## Computed density and lattice parameter a for crystals of space group P4/m that contain oxygen

The table below lists the density and lattice parameter a of 6 crystals of space group P4/m that contain oxygen, which I calculated with PET-MAD-S 1.6 in UPET 0.3.1.

```
crystal   density (g/cm³)   a (Å)
Li2WSiO6              5.7  5.0257
Li2WGeO6              6.0  5.1574
Li2TiWO6              5.4  5.2653
Li2WSnO6              6.1  5.3760
Li2HfWO6              6.8  5.4014
Li2WPbO6              6.9  5.5014
```

There is a general tendency for the lattice parameter a to be larger when the density is higher. For Li2WSiO6 and Li2TiWO6, the trend is reversed: Li2WSiO6 has the higher density of the two (5.7 g/cm³ and 5.4 g/cm³), but the lattice parameter a of Li2WSiO6 (5.0257 Å) is smaller than that of Li2TiWO6 (5.2653 Å).

The density ranges from 5.4 g/cm³ for Li2TiWO6 to 6.9 g/cm³ for Li2WPbO6. The density rises steadily as one element is replaced by the next heavier member of its group (Li2WSiO6 5.7 g/cm³, Li2WGeO6 6.0 g/cm³, Li2WSnO6 6.1 g/cm³, Li2WPbO6 6.9 g/cm³).